**Point defects in crystals that contain nickel, calculated change in volume per atom and distance to the site's neighbours**

Calculated change in volume per atom and distance to the site's neighbours of 10 point defects in crystals that contain nickel (CHGNet 0.3.0, the chgnet package).

| crystal | crystal structure | defect | change in volume (%) | mean distance to neighbours (Å) |
|---|---|---|---|---|
| Ni2Ge | Pnma | 25% Si | -1.852 | 2.45 |
| FeNi3 | Cu3Au type | Co-doped, cell of 32 atoms | -0.217 | 2.48 |
| K2NiO2 | I4/mmm | Sr-doped, −1% biaxial strain in the (001) plane, cell of 25 atoms | -1.117 | 2.53 |
| FeNi | P4/mmm | 12.5% Cu | 0.622 | 2.53 |
| MnFeNi4Pd2 | P4/mmm | 12.5% Cu, +0.5% biaxial strain in the (001) plane | -1.032 | 2.54 |
| Mn2Ni5Pt | P4/mmm | 10% Cu | 0.827 | 2.55 |
| MnNi3 | Cu3Au type | Pt-doped, cell of 32 atoms | 1.665 | 2.57 |
| Al3Ni5 | Cmmm | 5% Cu, −2% biaxial strain in the (001) plane | 0.244 | 2.59 |
| Al4Ni3 | C2/m | 8.33% Pd | 1.706 | 2.71 |
| ScNiSb | half-Heusler | Pt-doped, cell of 48 atoms | 0.884 | 2.77 |

Crystals with a larger distance to the site's neighbours mostly have a larger change in volume per atom. The trend does not hold for Al3Ni5 with 5% Cu and Mn2Ni5Pt with 10% Cu. Al3Ni5 with 5% Cu has the larger distance to the site's neighbours, 2.59 Å against 2.55 Å, but its change in volume per atom is smaller, 0.244 % against 0.827 %. FeNi with 12.5% Cu and MnFeNi4Pd2 with 12.5% Cu have nearly the same distance to the site's neighbours (2.53 Å and 2.54 Å) but a clearly different change in volume per atom (0.622 % and -1.032 %).